Calculated maximum shift of a host atom, outward shift of the neighbours and defect formation energy of nitrogen vacancies

For 10 nitrogen vacancies, the table gives the maximum shift of a host atom, outward shift of the neighbours and defect formation energy as we calculate them with MACE-MPA-0, using MACE 0.3.16.

```
crystal     crystal structure                                               defect  max. shift of a host atom (Å)  mean outward shift of neighbours (Å)  defect formation energy (eV)
YN                  rock salt                          N vacancy, cell of 31 atoms                            0.1                                  0.11                        -0.372
Si3N4                  P6_3/m            N vacancy (site 1 of 2), cell of 41 atoms                            0.1                                 -0.05                         2.496
Ga5InN6                  P3m1            N vacancy (site 1 of 6), cell of 35 atoms                            0.1                                 -0.07                         3.423
SiGe5N8                 F-43m  N vacancy (next to 3 Ge and 1 Si), cell of 27 atoms                            0.1                                  0.00                         3.033
Ta2N                    P-31m            N vacancy (site 2 of 2), cell of 26 atoms                            0.0                                 -0.01                         0.512
GaAlN2                  P-4m2  N vacancy (next to 2 Al and 2 Ga), cell of 31 atoms                            0.2                                 -0.10                         4.219
ZnSnN2                  P-6m2  N vacancy (next to 2 Sn and 3 Zn), cell of 31 atoms                            0.9                                 -0.01                         1.060
HfWN2                   P-6m2                          N vacancy, cell of 35 atoms                            0.1                                 -0.06                         2.033
HfSi5N8                   I-4           N vacancy (next to 2 Si), cell of 27 atoms                            0.4                                 -0.05                         2.552
Sc2GaIn2N5                 Cm            N vacancy (site 2 of 5), cell of 29 atoms                            0.1                                  0.00                         1.750
```

The defect formation energy ranges from -0.372 eV for the N vacancy in YN to 4.219 eV for the N vacancy in GaAlN2. Crystals with a larger outward shift of the neighbours mostly have a lower defect formation energy. The tendency does not hold for the N vacancy in SiGe5N8 and the N vacancy in HfWN2. Although the N vacancy in SiGe5N8 has the larger outward shift of the neighbours of the two, 0.00 Å against -0.06 Å, its defect formation energy of 3.033 eV is higher than the 2.033 eV of the N vacancy in HfWN2. We split the table into the 3 crystals that contain gallium and the others. The mean defect formation energy is 3.131 eV for the first group and 1.616 eV for the second.

The defects are neutral, and their energies refer to atoms exchanged with the pure elements.